Crystals that contain lanthanum: density and volume per atom

The calculations cover 10 crystals that contain lanthanum. They were run with PBEsol in VASP. The table collects the resulting density and volume per atom. The column for mean atomic mass comes from the chemical formula alone.

| crystal | structure | density (g/cm³) | volume per atom (Å³) | mean atomic mass (u) |
|---|---|---|---|---|
| Ca3La3Sn2 | Pmmm | 5.3 | 30.61 | 97 |
| La2Hf2O7 | Fd-3m | 8.1 | 13.87 | 68 |
| LaSc2AlO6 | P-3m1 | 4.5 | 12.96 | 35 |
| La6ZnAlC2 | P4/mmm | 5.9 | 26.86 | 95 |
| LaY5Nb2O14 | C2/m | 5.7 | 13.07 | 45 |
| Sr2LaBiO6 | P4/mmm | 6.1 | 16.90 | 62 |
| KLaAs | Imm2 | 4.6 | 30.31 | 84 |
| La2CuAgSi2 | P-6m2 | 6.4 | 21.84 | 84 |
| La2Zn3Ni4Ge3 | P6/mmm | 8.0 | 16.03 | 77 |
| SrLaTiAlO6 | F-43m | 5.9 | 11.23 | 40 |

The largest volume per atom in the table is that of Ca3La3Sn2. The smallest is that of SrLaTiAlO6. Crystals with a higher mean atomic mass mostly have a larger volume per atom as well. This is a tendency, not a strict rule. One exception is La2Hf2O7 against Sr2LaBiO6. La2Hf2O7 has the higher mean atomic mass (68 u against 62 u). Yet its volume per atom is smaller: 13.87 Å³ against 16.90 Å³. The 5 crystals that contain oxygen have a mean volume per atom of 13.61 Å³. The others have a mean of 25.13 Å³.